Table of volume per atom and maximum zone-centre phonon frequency without LO shift for crystals that contain iodine

Calculated values, SevenNet-l3i5 in SevenNet: volume per atom and maximum zone-centre phonon frequency without LO shift for 14 crystals that contain iodine, one row per crystal.

```
crystal     structure  volume per atom (Å³)  max. phonon at Γ, no LO shift (cm⁻¹)
Cs2RbI3        I4/mmm                 57.94                                    61
RbAgI2          P-3m1                 40.04                                    85
KTlI2           P-3m1                 45.65                                   100
SrHfI2          P-3m1                 29.54                                   144
Tl2SnI6         Fm-3m                 43.75                                   145
Cu2IBr         Pmc2_1                 25.74                                   152
Cs2SnI3Br3        R3m                 44.24                                   173
Cs2HfI3Br3        R3m                 43.82                                   190
Mg4AsI5         P-62m                 35.90                                   284
Cd4CI4         I4/mmm                 27.26                                   399
GaCu2IN2        I-4m2                 14.09                                   409
Bi4PIO4          C2/m                 20.47                                   446
TlIO4           F-43m                 24.42                                   800
Na2HIO           Pnma                 25.22                                  3689
```

The maximum zone-centre phonon frequency without LO shift of Na2HIO, 3689 cm⁻¹, is the highest maximum zone-centre phonon frequency without LO shift here, while that of Cs2RbI3, 61 cm⁻¹, is the lowest maximum zone-centre phonon frequency without LO shift. As a rough rule, a larger volume per atom comes with a lower maximum zone-centre phonon frequency without LO shift in these crystals. One exception is Cs2HfI3Br3: its volume per atom is larger than that of SrHfI2 (43.82 Å³ against 29.54 Å³), yet its maximum zone-centre phonon frequency without LO shift is higher (190 cm⁻¹ against 144 cm⁻¹).